## Outward shift of the neighbours and defect formation energy of point defects in crystals that contain sulfur

Let's look at 14 point defects in crystals that contain sulfur. We use VASP with r2SCAN to calculate their outward shift of the neighbours and defect formation energy, and the table sums them up.

| crystal | crystal structure | defect | mean outward shift of neighbours (Å) | defect formation energy (eV) |
|---|---|---|---|---|
| Zn2SeS | R3m | Zn vacancy (next to 1 S and 3 Se), cell of 27 atoms | −0.13 | 3.832 |
| CuS2 | Pa-3 | Cu vacancy, cell of 23 atoms | 0.09 | 0.487 |
| ZnHgTeS | P3m1 | Te vacancy, cell of 35 atoms | −0.42 | 1.826 |
| Cd5Te2SeS2 | R3m | Te vacancy (site 1 of 2), cell of 29 atoms | −0.41 | 2.344 |
| KPH2SO3 | Cm | H vacancy, cell of 31 atoms | 0.24 | 2.339 |
| Cd5Se2S3 | R3m | Cd vacancy (site 1 of 5), cell of 29 atoms | −0.07 | 4.342 |
| Cd3Se2S | I-4m2 | Cd vacancy (next to 4 Se), cell of 29 atoms | −0.21 | 3.921 |
| CdPb3Se3S | R3m | Pb-on-S antisite, cell of 32 atoms | 0.09 | 3.323 |
| BaS | rock salt | S vacancy, cell of 31 atoms | 0.08 | 5.041 |
| Cd4Se3S | Pm-3m | Se vacancy, cell of 31 atoms | 0.07 | 2.375 |
| ZnHgS2 | R3m | Hg vacancy, cell of 27 atoms | −0.23 | 2.424 |
| Cd5HgSe3S3 | P3m1 | S vacancy (site 3 of 3), cell of 35 atoms | −0.36 | 3.060 |
| Pb2SeS | R-3m | S vacancy, cell of 27 atoms | −0.04 | 2.456 |
| CdZnS2 | P-4m2 | S vacancy, cell of 31 atoms | −0.13 | 2.990 |

Sorting by defect formation energy doesn't sort the crystals by outward shift of the neighbours in any clear way. The S vacancy in BaS has the highest defect formation energy in the table, 5.041 eV, and the Cu vacancy in CuS2 has the lowest, 0.487 eV.

The defects are neutral, and their energies are for atoms exchanged with the pure elements.